Single layers: mean nearest-neighbour distance and effective electron mass

The table below lists the mean nearest-neighbour distance and effective electron mass of 13 single layers, all calculated with r2SCAN+D3(BJ)-ATM in the unnamed code.

\begin{tabular}{lrr}
\hline
crystal & mean nearest-neighbour distance (Å) & electron mass (mₑ) \\
\hline
GeBiTe3 & 2.6669 & 0.130 \\
InSe & 2.6446 & 0.198 \\
CaBiS2F & 2.4949 & 0.111 \\
GaSe & 2.4448 & 0.169 \\
MoS2 & 2.4022 & 0.430 \\
ZrS3 & 2.3367 & 0.548 \\
Zr4IN4Cl3 & 2.3283 & 0.351 \\
GaS & 2.3277 & 0.512 \\
GaTeCl & 2.3253 & 0.310 \\
Zr8IBrN8Cl6 & 2.3188 & 0.355 \\
Zr4BrN4Cl3 & 2.3105 & 0.360 \\
ZrTiS6 & 2.2909 & 0.660 \\
TiS3 & 2.2423 & 0.618 \\
\hline
\end{tabular}

Crystals with a larger mean nearest-neighbour distance mostly have a smaller effective electron mass. This does not hold for MoS2 and GaTeCl, though: the mean nearest-neighbour distance of MoS2 is larger (2.4022 Å compared with 2.3253 Å), yet its effective electron mass is larger than that of GaTeCl (0.430 mₑ compared with 0.310 mₑ). ZrS3 compared with Zr8IBrN8Cl6 does not follow the tendency either. With 2.3367 Å against 2.3188 Å, ZrS3 has the larger mean nearest-neighbour distance, yet ZrS3 has an effective electron mass of 0.548 mₑ, which is larger than the 0.355 mₑ we got for Zr8IBrN8Cl6.